Crystals that contain oxygen: density of states near the Fermi level, Fermi velocity, degree of spin polarisation near the Fermi level and maximum atomic spin moment

Here are the calculated density of states near the Fermi level, Fermi velocity, degree of spin polarisation near the Fermi level and maximum atomic spin moment of 9 crystals that contain oxygen. Method: SCAN, run in VASP. Geometries were taken from an earlier relaxation with PBEsol.

| crystal | structure | DOS within 0.2 eV of the Fermi level (states/eV per atom) | mean Fermi velocity (×10⁵ m/s) | degree of spin polarisation (%) | max. spin moment of an atom (μB) |
|---|---|---|---|---|---|
| FeO | rock salt | 0.6 | 3.371 | 100 | 3.7 |
| CaFeO2 | P4/mmm | 0.3 | 4.039 | 66 | 3.3 |
| Fe2GeO | Cmmm | 0.5 | 3.508 | 37 | 2.9 |
| MgCrO2 | P4/mmm | 0.2 | 4.019 | 60 | 2.8 |
| CsVO2 | P4/mmm | 0.8 | 2.849 | 57 | 2.7 |
| RbVO2 | P4/mmm | 0.7 | 1.894 | 100 | 2.5 |
| ZnCoTeO | P3m1 | 0.4 | 4.332 | 63 | 2.4 |
| KVO2 | P4/mmm | 0.6 | 2.023 | 100 | 2.2 |
| MgCoO2 | P4/mmm | 0.3 | 3.531 | 73 | 1.1 |

Crystals with a higher Fermi velocity mostly have a lower density of states near the Fermi level. Compare ZnCoTeO and MgCrO2. ZnCoTeO has a higher Fermi velocity (4.332 ×10⁵ m/s, against 4.019 ×10⁵ m/s for MgCrO2), but a higher density of states near the Fermi level (0.4 states/eV per atom, against 0.2 states/eV per atom).

For the 3 crystals that contain vanadium, the Fermi velocity averages 2.255 ×10⁵ m/s. The remaining crystals average 3.800 ×10⁵ m/s. The Fermi velocity follows no single direction down the group. The values are KVO2 2.023 ×10⁵ m/s, RbVO2 1.894 ×10⁵ m/s, CsVO2 2.849 ×10⁵ m/s.